This table collects the minimum direct gap and electron affinity of 12 sheets that contain tellurium. Each value was calculated in VASP with HSE06. The structures were taken from an earlier relaxation with r2SCAN+D3(BJ).

\begin{tabular}{lrrr}
\hline
crystal & form & minimum direct gap (eV) & electron affinity (eV) \\
\hline
Sb6Te7Se2 & 2 layers & 0.753 & 4.348 \\
BiSbTe2Se & 2 layers & 0.861 & 4.441 \\
Bi2Te3 & 3 layers & 0.932 & 4.430 \\
Sb2TeSe2 & turned 180°, Se over Te & 0.954 & 4.608 \\
Bi2Te2S & 2 layers & 1.116 & 4.489 \\
Sb2Te3 & single layer & 1.214 & 4.184 \\
ThTe3 & 2 layers & 1.359 & 4.659 \\
Bi4Sb2Te9 & single layer & 1.397 & 4.320 \\
MoTeSe & 2 layers & 1.657 & 3.744 \\
WMoTeSe3 & 2 layers & 1.690 & 3.520 \\
InTe & parallel, Te over Te & 1.886 & 3.728 \\
ThTe2I2 & single layer & 2.267 & 3.740 \\
\hline
\end{tabular}

The electron affinity ranges from 3.520 eV for WMoTeSe3 to 4.659 eV for ThTe3. Crystals with a larger electron affinity tend to have a smaller minimum direct gap. The trend does not hold for ThTe3 and Sb6Te7Se2. Although the electron affinity of ThTe3 is larger, at 4.659 eV compared with 4.348 eV, its minimum direct gap is larger: 1.359 eV against 0.753 eV. With an electron affinity of 3.744 eV for MoTeSe and 3.740 eV for ThTe2I2, the two crystals are almost equal in this respect. Their minimum direct gap, however, is 1.657 eV and 2.267 eV.